For 14 crystals that contain nitrogen, the table gives the transverse speed of sound, elastic constant C11 and shear modulus as obtained from PET-OMat-S+D3(BJ) calculations carried out with UPET 0.3.1.

```
crystal            transverse speed of sound (km/s)  C11 (GPa)  shear modulus (GPa)
MgGeN2 (R-3m)                                 5.301        439                154.8
Y2Sc3In2N7 (R3m)                              4.248        348                109.4
YScGaN3 (P3m1)                                3.592        329                 75.1
Y2InN3 (P-3m1)                                3.754        313                 94.6
AlGa3In2N6 (P31m)                             3.801        284                 87.1
ScN (P6_3/mmc)                                4.506        229                 74.8
Sc2Ga3InN6 (P3m1)                             4.278        384                118.5
YGa2InN4 (I-4)                                2.917        197                 50.5
YScInN3 (P3m1)                                4.008        339                101.5
Si3N4 (I-43d)                                 6.843        399                162.5
Sc3In2N5 (R-3m)                               4.327        372                114.4
Al2PN (R3m)                                   4.678        195                 61.2
Y2Sc3N5 (R-3m)                                5.221        363                139.0
Al2InAs2N (I-4m2)                             2.668        150                 34.4
```

The highest elastic constant C11 in the table belongs to MgGeN2 (439 GPa), the lowest to Al2InAs2N (150 GPa). On the whole, the shear modulus is higher where the elastic constant C11 is higher.

MgGeN2 and Si3N4 go against this trend. MgGeN2 has the higher elastic constant C11 of the two (439 GPa against 399 GPa), yet its shear modulus, 154.8 GPa, is lower than that of Si3N4, 162.5 GPa. If we separate the 3 crystals that contain aluminium from the others, their mean elastic constant C11 is 210 GPa against 337 GPa.